**Calculated maximum gap near the Fermi level and maximum atomic spin moment for point defects in crystals that contain zinc**

VASP 6.6.1 calculations at the PBE0 level provide the maximum gap near the Fermi level and maximum atomic spin moment listed here for 11 point defects in crystals that contain zinc. All calculations start from structures relaxed with PBEsol.

| crystal | crystal structure | defect | max. gap near the Fermi level (eV) | max. spin moment of an atom (μB) |
|---|---|---|---|---|
| YZnCuP2 | P3m1 | P vacancy (next to 1 Cu and 3 Zn), cell of 29 atoms | 0.363 | 0.09 |
| K4ZnAs2 | R-3m | Al-doped, cell of 28 atoms | 0.753 | 0.02 |
| ZnAl2Te2Se2 | C2 | 10% Si | 1.150 | 0.14 |
| K4ZnP2 | R-3m | K vacancy (10-fold site), +1% biaxial strain in the (0001) plane, cell of 27 atoms | 1.333 | 0.07 |
| ZnCd2Te3 | I-4m2 | Cu-doped, cell of 30 atoms | 1.351 | 0.09 |
| ZnHgS2 | P3m1 | Li-doped, cell of 36 atoms | 1.412 | 0.07 |
| ZnO | wurtzite | 12.5% N | 1.520 | 0.43 |
| ZnTe | wurtzite | Bi-doped, cell of 36 atoms | 1.585 | 0.28 |
| ZnGeN2 | R3m | Zn vacancy, −0.8% biaxial strain in the (0001) plane, cell of 27 atoms | 1.754 | 0.40 |
| ZnCr2O4 | spinel | Zn vacancy, cell of 27 atoms | 2.961 | 2.80 |
| MgZnO2 | R-3m | Mg vacancy, +2.4% biaxial strain in the (0001) plane, cell of 27 atoms | 3.807 | 0.20 |

As a rule, a larger maximum atomic spin moment goes with a larger maximum gap near the Fermi level in this table, though not in every case. Compared with Li-doped ZnHgS2, ZnAl2Te2Se2 with 10% Si has the larger maximum atomic spin moment (0.14 μB against 0.07 μB), yet its maximum gap near the Fermi level, at 1.150 eV against 1.412 eV, is smaller.